We report the density of states near the Fermi level, work function and mean nearest-neighbour distance of 7 films that contain tantalum. Each value was calculated with PBE, as implemented in VASP.

```
crystal,crystal structure,film,DOS within 0.2 eV of the Fermi level (states/eV per atom),work function (eV),mean nearest-neighbour distance (Å)
TaB(001),rock salt,4.6 Å,0.274,4.565,2.314
Hf2Ta4V3C9(001),–,"14 Å, Hf at the surface",0.464,3.325,2.139
TaNbTeC(100),Imm2,6.4 Å,0.519,3.844,2.188
TaNi2(110),–,"11 Å, Ni at the surface",0.583,4.712,2.534
Ta3Si5Ge(001),C2,13.3 Å,0.631,4.251,2.573
Ta2W4Mo3(001),–,"14 Å, Ta at the surface",0.907,4.120,2.720
Ti2Ta(11-20),–,"9 Å, Ta at the surface",1.574,3.795,2.765
```

Where the density of states near the Fermi level is higher, the mean nearest-neighbour distance is usually larger too. The trend does not hold for Hf2Ta4V3C9(001) and TaB(001). Although the density of states near the Fermi level of Hf2Ta4V3C9(001) is higher (0.464 states/eV per atom compared with 0.274 states/eV per atom), its mean nearest-neighbour distance is smaller, at 2.139 Å against 2.314 Å. Values of the mean nearest-neighbour distance lie between 2.139 Å, for Hf2Ta4V3C9(001), and 2.765 Å, for Ti2Ta(11-20).